Using CP2K at the PBEsol level, we have calculated the maximum gap near the Fermi level and maximum atomic spin moment of 9 point defects in crystals that contain nitrogen, and the table below sets them side by side. The crystal structures used here had been relaxed beforehand with r2SCAN.

```
crystal      crystal structure                                      defect  max. gap near the Fermi level (eV)  max. spin moment of an atom (μB)
AlN                zinc blende                  Sb-doped, cell of 54 atoms                               2.483                              0.00
SiGe4SnN8                  I-4                  Al-doped, cell of 28 atoms                               1.766                              0.14
Mg3WN4                  Pmn2_1                  Ta-doped, cell of 32 atoms                               3.368                              0.21
Ca3LiMgB3N6               R-3m                   O-doped, cell of 28 atoms                               1.100                              0.45
Sr2ZnN2                 I4/mmm                  Bi-doped, cell of 25 atoms                               0.452                              0.49
ScAl2N3                 P6_3mc           Sc interstitial, cell of 49 atoms                               1.588                              0.51
CuCSN                   P6_3mc                  Se-doped, cell of 32 atoms                               1.082                              0.54
Al6PN5                      Cm  Al vacancy (site 2 of 6), cell of 35 atoms                               1.046                              0.65
InAlN2                     R3m                In vacancy, cell of 27 atoms                               0.482                              0.78
```

The maximum atomic spin moment is largest for the In vacancy in InAlN2, where it reaches 0.78 μB, and smallest for Sb-doped AlN, where it comes to 0.00 μB. We can see a general tendency here: where the maximum atomic spin moment is larger, the maximum gap near the Fermi level is mostly smaller. Se-doped CuCSN is one case that doesn't fit. Its maximum atomic spin moment of 0.54 μB is larger than the 0.49 μB of Bi-doped Sr2ZnN2. Its maximum gap near the Fermi level of 1.082 eV is larger than the 0.452 eV of Bi-doped Sr2ZnN2.